# Maximum shift of a host atom and maximum gap near the Fermi level of indium interstitials in crystals that contain nitrogen

Calculations with PBEsol in VASP gave the maximum shift of a host atom and maximum gap near the Fermi level of 6 indium interstitials in crystals that contain nitrogen shown in the table.

| crystal | crystal structure | defect | max. shift of a host atom (Å) | max. gap near the Fermi level (eV) |
|---|---|---|---|---|
| InN | wurtzite | In interstitial, cell of 37 atoms | 1.0 | 0.4 |
| Y2ScInN4 | R3m | In interstitial, cell of 33 atoms | 1.4 | 0.2 |
| GaInN2 | P3m1 | In interstitial, cell of 37 atoms | 0.8 | 0.3 |
| AlIn2N3 | Cmc2_1 | In interstitial, cell of 25 atoms | 1.9 | 0.4 |
| ScInN2 | P3m1 | In interstitial, −1% biaxial strain in the (0001) plane, cell of 37 atoms | 1.1 | 0.6 |
| InAlN2 | I-42d | In interstitial, cell of 33 atoms | 1.2 | 1.2 |

In this table, maximum shift of a host atom does not follow maximum gap near the Fermi level in any clear way.